Results for crystals of three elements: isotopically pure lattice thermal conductivity at 300 K and shear modulus

The table lists isotopically pure lattice thermal conductivity at 300 K and shear modulus for 9 crystals of three elements, all calculated with PBEsol in VASP 6.6.1.

| crystal | structure | lattice thermal conductivity at 300 K, single isotopes (W/(m K)) | shear modulus (GPa) |
|---|---|---|---|
| Al4AsP3 | P3m1 | 41.82 | 42 |
| K3IO | Pm-3m | 0.72 | 14 |
| Hf2N2O | I4/mmm | 26.66 | 44 |
| RbBiSe2 | R-3m | 1.61 | 20 |
| CsYSe2 | R-3m | 2.50 | 23 |
| Sr2CaO3 | P-3m1 | 6.96 | 64 |
| InSiP | R3m | 32.68 | 39 |
| Li6SeS2 | I4/mmm | 8.19 | 31 |
| KZnAs | P6_3/mmc | 3.24 | 25 |

On the whole, a higher isotopically pure lattice thermal conductivity at 300 K went with a higher shear modulus in this table. InSiP and Sr2CaO3 did not fit the tendency. InSiP had the higher isotopically pure lattice thermal conductivity at 300 K, 32.68 W/(m K) against 6.96 W/(m K), and still the lower shear modulus, 39 GPa against 64 GPa.